Crystals that contain zinc: elastic constant C13 and maximum zone-centre phonon frequency without LO shift

The table below has 16 crystals that contain zinc in it. The columns are elastic constant C13 and maximum zone-centre phonon frequency without LO shift. None of it is measured. It all comes from MACE-MPA-0+D3(BJ) runs in MACE 0.3.16.

| crystal | C13 (GPa) | max. phonon at Γ, no LO shift (cm⁻¹) |
|---|---|---|
| Cs2Zn3SeN2 (P6/mmm) | −0.58 | 724.33 |
| Cs2Zn3N2O (P6/mmm) | 0.65 | 785.40 |
| Cs2Zn3TeN2 (P6/mmm) | 0.88 | 684.57 |
| Zn2SbI (P3m1) | 8.67 | 211.62 |
| ZnSnTe2 (R3m) | 12.51 | 189.53 |
| ZnSn3O4 (P4mm) | 19.79 | 529.05 |
| Zn3Cd2HgSe6 (P3m1) | 37.41 | 224.49 |
| MgZnCd2S4 (P3m1) | 42.93 | 358.12 |
| Mg2Zn3HgS6 (P3m1) | 44.30 | 381.28 |
| ZnAl4As4Se (R3m) | 51.45 | 364.44 |
| HfZnO3 (R3c) | 74.87 | 746.59 |
| ZnAl2SnO6 (P-3m1) | 77.26 | 806.34 |
| Zn2SiSnO6 (R3) | 77.55 | 676.80 |
| Mg3Zn2O5 (R-3m) | 94.04 | 582.65 |
| Zn4SiGeO8 (I-4) | 111.48 | 855.69 |
| Mg2Zn3O5 (I-4m2) | 117.07 | 599.01 |

In this set of crystals, the maximum zone-centre phonon frequency without LO shift and the elastic constant C13 don't show a clear connection. These results say nothing about whether the crystals can be made. Some of them have only been proposed on paper.